Below are 6 films that contain arsenic. For each, the work function and density of states near the Fermi level were calculated with WC, using SIESTA 5.4.2. The geometries were not relaxed with the same method. They had been relaxed with PBE in advance.

```
crystal         crystal structure    film  work function (eV)  DOS within 0.2 eV of the Fermi level (states/eV per atom)
LaPd2As2(100)              I4/mmm   6.5 Å                3.84                                                       0.48
ZnGeAsP(11-20)                R3m   6.0 Å                5.11                                                       0.42
LaRh2As2(100)              P4/nmm   4.3 Å                3.94                                                       0.90
Nb2AsP(100)                  Imm2  10.2 Å                4.32                                                       0.61
GeAs(100)                    I4mm  13.1 Å                4.85                                                       0.45
SrPd2As2(100)              P4/nmm   4.5 Å                3.79                                                       0.74
```

On the whole, the density of states near the Fermi level is lower where the work function is larger. This is a tendency, not a law. Not every pair follows this. LaRh2As2(100) has a work function of 3.94 eV, and LaPd2As2(100) one of 3.84 eV. The density of states near the Fermi level of LaRh2As2(100) is higher, however, at 0.90 states/eV per atom compared with 0.48 states/eV per atom. The crystals LaPd2As2(100) and SrPd2As2(100) have almost equal work function (3.84 eV and 3.79 eV). Yet their density of states near the Fermi level is clearly different (0.48 states/eV per atom and 0.74 states/eV per atom).